Using PBE as implemented in GPAW 26.7.0, we obtain the density of states near the Fermi level and work function of 12 films that contain calcium, shown in the table. The calculations start from structures relaxed with PBEsol.

```
crystal             crystal structure                    film  DOS within 0.2 eV of the Fermi level (states/eV per atom)  work function (eV)
CaYSi2(001)                         –   8 Å, Y at the surface                                                      0.461               3.263
Ca2AgGe(010)                     Amm2                   3.9 Å                                                      0.623               2.311
CaN2(100)                      I4/mmm                  10.6 Å                                                      0.453               2.559
CaSi2(10-11)                     R-3m                  12.9 Å                                                      0.413               3.902
CaGaN(100)                     P4/nmm                   8.8 Å                                                      0.202               3.150
Sr3CaCd2P3Br3(110)                  –  9 Å, Cd at the surface                                                      0.332               3.905
CaSi(001)                           –  8 Å, Ca at the surface                                                      0.471               3.391
Ca2N(11-20)                      R-3m                  10.7 Å                                                      0.359               2.256
CaLi2(100)                     I4/mmm                   9.5 Å                                                      0.826               2.987
Ba4Ca6N5(11-20)                     –  9 Å, Ba at the surface                                                      0.351               2.005
Ca3Hg2(100)                    P4/mbm                  16.7 Å                                                      0.711               2.978
BaCaSi2(001)                        –  8 Å, Ba at the surface                                                      0.513               2.110
```

No consistent trend links the density of states near the Fermi level to the work function among the crystals listed. The largest work function belongs to Sr3CaCd2P3Br3(110), with 3.905 eV. At the other end, the work function of Ba4Ca6N5(11-20) is smallest, with 2.005 eV.